# Mean nearest-neighbour distance, elastic constant C12 and lattice parameter c of crystals of space group P4/mbm

Below are the mean nearest-neighbour distance, elastic constant C12 and lattice parameter c for 7 crystals of space group P4/mbm. All values were calculated with PBE using the unnamed code.

| crystal | mean nearest-neighbour distance (Å) | C12 (GPa) | c (Å) |
|---|---|---|---|
| LiRh2Si2 | 2.51 | 137.24 | 2.76 |
| Ca3Mg2 | 3.34 | 15.60 | 4.31 |
| LiY2Si2 | 2.70 | 39.77 | 4.20 |
| Rb2ClF | 2.93 | 5.00 | 3.83 |
| HfPbO3 | 2.22 | 101.53 | 4.20 |
| SrHfO3 | 2.20 | 85.74 | 4.18 |
| MgHfO3 | 2.11 | 132.42 | 4.00 |

On the whole, the mean nearest-neighbour distance is smaller where the elastic constant C12 is higher. Against this tendency, LiRh2Si2 has a higher elastic constant C12 than SrHfO3 (137.24 GPa against 85.74 GPa) and still a larger mean nearest-neighbour distance (2.51 Å against 2.20 Å).